The table lists the net spin moment per atom and density of states near the Fermi level of 15 films that contain cobalt. All values were calculated with LDA in FLEUR. Before these calculations, the structures had been relaxed with PBE.

| crystal | crystal structure | film | net moment per atom (μB) | DOS within 0.2 eV of the Fermi level (states/eV per atom) |
|---|---|---|---|---|
| TiAlCo2(110) | – | 8 Å, Al at the surface | 0.0 | 0.935 |
| Fe2CoNi(001) | Cmcm | 8.2 Å | 2.0 | 1.045 |
| Co2Pd3(001) | – | 10 Å, Co at the surface | 1.0 | 1.452 |
| Al2CoNi(110) | P4/mmm | 8.2 Å | 0.0 | 0.524 |
| Cr5Co2(001) | – | 10 Å, Co at the surface | 0.3 | 1.148 |
| FeCo(110) | CsCl type | 12.1 Å | 2.2 | 0.768 |
| FeCo2(0001) | CdI2 type | 12.3 Å | 1.9 | 1.482 |
| Fe3Co5W2(010) | – | 10 Å, W at the surface | 1.2 | 1.385 |
| BeCo(110) | CsCl type | 11.0 Å | 0.2 | 1.069 |
| Mn2Fe3Co5(010) | – | 10 Å, Mn at the surface | 2.2 | 1.190 |
| Fe2CoPd(110) | P4/mmm | 5.8 Å | 2.0 | 0.774 |
| TiCo2Pt(110) | – | 8 Å, Pt at the surface | 0.5 | 1.435 |
| Co2Rh(010) | Immm | 5.4 Å | 1.5 | 2.035 |
| Co2Ru(0001) | CdI2 type | 6.2 Å | 0.8 | 1.613 |
| Co2Rh3Ir(100) | – | 13 Å, Co at the surface | 0.6 | 1.442 |

No clear trend links the density of states near the Fermi level to the net spin moment per atom in these crystals. In density of states near the Fermi level, Co2Rh(010) leads the table with 2.035 states/eV per atom. Al2CoNi(110) comes last with 0.524 states/eV per atom.